For this table we took 8 crystals that contain silver and ran LDA calculations in FLEUR MaX-R8.1 to get their minimum direct gaps. Before any of this, the crystal structures had been relaxed with r2SCAN. We did not compute the mean atomic mass. We just read it off the chemical formula.

| crystal | mean atomic mass (u) | minimum direct gap (eV) |
|---|---|---|
| Ag2S (Cmcm) | 82.6 | 1.025 |
| AlAgSe2 (P3m1) | 73.2 | 0.819 |
| Cs2AgSbBr6 (Fm-3m) | 97.5 | 1.802 |
| TlAgTe (Pnma) | 146.6 | 0.561 |
| Ba2AgSb (Heusler) | 126.1 | 0.600 |
| Zn2AlAgSe4 (I-42m) | 72.7 | 0.885 |
| AlAgO2 (P6_3/mmc) | 41.7 | 2.502 |
| TlAgSe (Pnma) | 130.4 | 0.508 |

Looking down the minimum direct gap column, AlAgO2 came out on top with 2.502 eV, while TlAgSe was at the other end with 0.508 eV. There was a rough trend the other way round: a higher mean atomic mass tended to come with a smaller minimum direct gap. Cs2AgSbBr6 and AlAgSe2 were among the cases that broke the trend. With 97.5 u, Cs2AgSbBr6 had a mean atomic mass that was higher than the 73.2 u of AlAgSe2, and still its minimum direct gap of 1.802 eV was larger than the 0.819 eV of AlAgSe2.